## Point defects in crystals that contain zinc: change in volume per atom, substitution energy and gap between filled and empty levels

For this exercise, 8 point defects in crystals that contain zinc were calculated with PBEsol in the unnamed code, and the table gives their change in volume per atom, substitution energy and gap between filled and empty levels.

\begin{tabular}{lrrrrr}
\hline
crystal & crystal structure & defect & change in volume (\%) & substitution energy (eV) & gap between filled and empty levels (eV) \\
\hline
MgZn3Te4 & Pmm2 & Cd-doped, cell of 32 atoms & 1.3 & 0.079 & 1.341 \\
ZnS & P6\_3mc & Mo-doped, cell of 48 atoms & 0.3 & 3.571 & 0.185 \\
ZnCuAgSnSe4 & I-4 & Ge-doped, cell of 32 atoms & -1.4 & 0.347 & 0.025 \\
Cu2ZnSnS4 & I-42m & Ru-doped, cell of 32 atoms & -2.4 & 1.342 & 0.018 \\
MgZn4Se4S & R3m & Li-doped, cell of 30 atoms & 0.3 & 0.205 & 0.000 \\
MgZnO2 & P3m1 & Ga-doped, cell of 32 atoms & 0.9 & 0.001 & 0.000 \\
Mg2ZnCdO4 & Pmm2 & Bi-doped, cell of 32 atoms & 5.6 & 2.669 & 0.000 \\
Mg2Zn3S5 & R3m & Li-doped, cell of 40 atoms & -0.9 & 1.886 & 0.000 \\
\hline
\end{tabular}

If we sort the crystals by change in volume per atom, the gap between filled and empty levels goes up and down without a clear pattern.

We consider neutral defects only, with energies given for atoms exchanged with the pure elements.